Below are 6 films with (001) faces that contain silver. The surface energy, density of states near the Fermi level and work function in the table come from r2SCAN calculations run in VASP 6.6.1.

```
crystal      crystal structure    film  surface energy (J/m²)  DOS within 0.2 eV of the Fermi level (states/eV per atom)  work function (eV)
CuAgSn(001)             I4/mmm  12.6 Å                   0.50                                                      0.308               4.373
CuAg(001)               P4/nmm  21.5 Å                   1.03                                                      0.280               4.366
Ag2Pt3(001)               C2/m  13.5 Å                   1.33                                                      0.757               4.367
Cu6Ag(001)                C2/m   5.7 Å                   1.91                                                      0.305               4.373
ZrAg(001)               P4/nmm  13.1 Å                   2.48                                                      1.004               4.002
AgW2(001)                 Fmmm  13.9 Å                   4.05                                                      0.783               5.828
```

There is a tendency for the surface energy to be higher where the density of states near the Fermi level is higher. CuAgSn(001) and CuAg(001) go against this: the density of states near the Fermi level of CuAgSn(001) is higher (0.308 states/eV per atom against 0.280 states/eV per atom), yet its surface energy is lower (0.50 J/m² against 1.03 J/m²). The extremes of the density of states near the Fermi level are ZrAg(001) at 1.004 states/eV per atom and CuAg(001) at 0.280 states/eV per atom. Averaged over the 3 entries that contain copper, the density of states near the Fermi level is 0.298 states/eV per atom. The remaining crystals average 0.848 states/eV per atom.